# Calculated values of surface energy and mean nearest-neighbour distance for films with (001) faces that contain phosphorus

For 9 films with (001) faces that contain phosphorus I calculated the surface energy and mean nearest-neighbour distance with PET-MAD-S 1.6, running the calculations in UPET 0.3.1. The results are in the table that follows.

| crystal | crystal structure | film | surface energy (J/m²) | mean nearest-neighbour distance (Å) |
|---|---|---|---|---|
| AlPO4(001) | P2_1 | 4.5 Å | 0.5 | 1.564 |
| BiPO4(001) | Cmcm | 14.4 Å | 0.4 | 1.670 |
| ZnP2(001) | P2_1/c | 7.4 Å | 0.9 | 2.199 |
| SiP2(001) | Pa-3 | 8.5 Å | 0.6 | 2.207 |
| RuP4(001) | P-1 | 11.7 Å | 1.5 | 2.218 |
| MnP(001) | Pnma | 5.8 Å | 2.5 | 2.233 |
| TaFeP(001) | Pnma | 6.9 Å | 3.1 | 2.332 |
| ZrVP(001) | Pnma | 3.9 Å | 2.4 | 2.485 |
| ScP(001) | rock salt | 5.3 Å | 0.9 | 2.619 |

Of all the crystals here, ScP(001) has the largest mean nearest-neighbour distance (2.619 Å), while AlPO4(001) has the smallest (1.564 Å). On the whole, the mean nearest-neighbour distance is larger where the surface energy is higher, though not in every case. Compare MnP(001) with ScP(001). Although MnP(001) has the higher surface energy, 2.5 J/m² against 0.9 J/m², its mean nearest-neighbour distance of 2.233 Å is smaller than that of ScP(001), 2.619 Å.